Calculated density and volume per atom for crystals of two elements

Below are density and volume per atom of 9 crystals of two elements. They come from r2SCAN calculations run in the unnamed plane-wave code. Unlike the other columns, the mean atomic mass follows from the formula and was not calculated.

```
crystal,density (g/cm³),mean atomic mass (u),volume per atom (Å³)
La3Sc (Imm2),5.58,115,34.376
RhRu11 (Amm2),12.45,101,13.505
PdSi2 (Pnnm),5.68,54,15.832
Ti2Cd (I4/mmm),6.34,69,18.173
RuPb2 (P4/mmm),11.80,172,24.178
Ti8C5 (R-3m),4.58,34,12.352
TlS (I4/mcm),7.34,118,26.755
GaSn3 (Fm-3m),7.04,106,25.126
ZrAs (rock salt),6.78,83,20.354
```

Of all entries, La3Sc has the largest volume per atom (34.376 Å³). Ti8C5 has the smallest (12.352 Å³). Sorting by the mean atomic mass roughly sorts the crystals by the volume per atom as well, in the same direction. The tendency does not hold for RhRu11 and Ti2Cd. RhRu11 has a higher mean atomic mass (101 u vs. 69 u). Its volume per atom is nonetheless smaller (13.505 Å³ vs. 18.173 Å³).